# Calculated density and bulk modulus of crystals that contain magnesium

The table that follows gathers 11 crystals that contain magnesium together with their density and bulk modulus. The values are not measured but calculated, with PET-OMAD-S as implemented in UPET. The column of mean atomic masses stands apart from the others: its values follow from the composition alone.

| crystal | density (g/cm³) | bulk modulus (GPa) | mean atomic mass (u) |
|---|---|---|---|
| Na5Mg (P-62m) | 1.2 | 10.19 | 23 |
| MgZnO2 (P-4m2) | 4.3 | 128.87 | 30 |
| Mg7CdSi4 (P-43m) | 2.6 | 53.35 | 33 |
| Mg4HfN4 (P-43m) | 4.7 | 133.27 | 37 |
| MgScGe (P6_3/mmc) | 4.2 | 71.67 | 47 |
| Mg3Sb2P4 (P-43m) | 3.2 | 53.44 | 49 |
| Ca2Mg4Te3S3 (C2/m) | 3.9 | 41.36 | 55 |
| Mg4Te2SeS (I4/mmm) | 4.3 | 54.68 | 58 |
| Mg5Zn5AgAu (Pm) | 5.9 | 55.85 | 63 |
| MgCdGe (half-Heusler) | 5.4 | 54.35 | 70 |
| Mg3ZnTe4 (P-43m) | 4.2 | 37.38 | 81 |

On the whole, crystals with a higher bulk modulus also have a higher density, although the rule is not without exceptions. A counterexample: MgScGe (bulk modulus 71.67 GPa, density 4.2 g/cm³) and MgCdGe (bulk modulus 54.35 GPa, density 5.4 g/cm³). The bulk modulus of MgScGe is higher, yet its density is lower. No crystal in the table exceeds Mg4HfN4 in bulk modulus (133.27 GPa), and none falls below Na5Mg (10.19 GPa).